## Minimum direct gap and volume per atom of crystals that contain chlorine

The minimum direct gap and volume per atom tabulated here were calculated for 11 crystals that contain chlorine. The calculations used PW91 and were run in GPAW. The mean atomic mass is not a calculated result but follows directly from the chemical formula.

```
crystal    structure  minimum direct gap (eV)  volume per atom (Å³)  mean atomic mass (u)
CsCl       CsCl type                      5.1                36.633                 84.18
Cs2PbCl6       Fm-3m                      1.4                34.945                 76.19
Cs2HfCl6       Fm-3m                      4.2                34.130                 73.00
Cs2GeCl6       Fm-3m                      2.2                32.613                 61.24
Sr2P2CCl2       C2/m                      1.7                27.470                 45.73
BaClF         P4/nmm                      5.5                23.922                 63.93
Sr2H2BrCl       P4mm                      4.1                21.075                 48.77
PbClF         P4/nmm                      3.4                20.821                 87.22
SrClF         P4/nmm                      6.0                20.234                 47.36
CaClF         P4/nmm                      5.7                17.509                 31.51
LiCuCl2         R-3m                      2.0                17.082                 35.35
```

At 36.633 Å³, the volume per atom of CsCl exceeds that of every other entry, and at 17.082 Å³, the volume per atom of LiCuCl2 is below all the rest. As a rule, though not without exceptions, the crystals with a higher mean atomic mass are also those with a larger volume per atom. PbClF and Cs2GeCl6 illustrate an exception: the mean atomic mass of PbClF (87.22 u) is higher than that of Cs2GeCl6 (61.24 u), but the volume per atom of PbClF (20.821 Å³) is smaller than that of Cs2GeCl6 (32.613 Å³). In the series CaClF 17.509 Å³, SrClF 20.234 Å³, BaClF 23.922 Å³, where one element is swapped for the next one down its group, every step brings a rise in the volume per atom. If the table is divided according to whether the crystals contain caesium, the 4 that do have a mean volume per atom of 34.580 Å³ and the rest 21.159 Å³.